# Calculated density of states near the Fermi level and volume per atom for crystals of three elements

I ran optB88-vdW calculations in SIESTA 5.4.2 for 10 crystals of three elements, and the table collects the resulting density of states near the Fermi level and volume per atom.

```
crystal,structure,DOS within 0.2 eV of the Fermi level (states/eV per atom),volume per atom (Å³)
VCoSi2,Pmmm,0.92,12.082
TaNbIr2,P4/mmm,0.79,16.047
PdPtSe2,R3m,0.61,20.564
In3Ni3Sn2,Pmm2,0.53,20.770
Ni3Sn2Sb2,C2/m,0.46,19.044
LaIr3Ge2,P6/mmm,0.36,18.297
TiPdSi2,P2_1/m,0.36,15.453
GePb4C3,Cm,0.34,21.623
CdSnTe2,P-6m2,0.34,41.293
BeSiN2,P-6m2,0.12,9.825
```

Comparing the density of states near the Fermi level with the volume per atom across the table, no obvious trend shows up. Of all the entries, VCoSi2 comes out with the highest density of states near the Fermi level (0.92 states/eV per atom) and BeSiN2 with the lowest (0.12 states/eV per atom).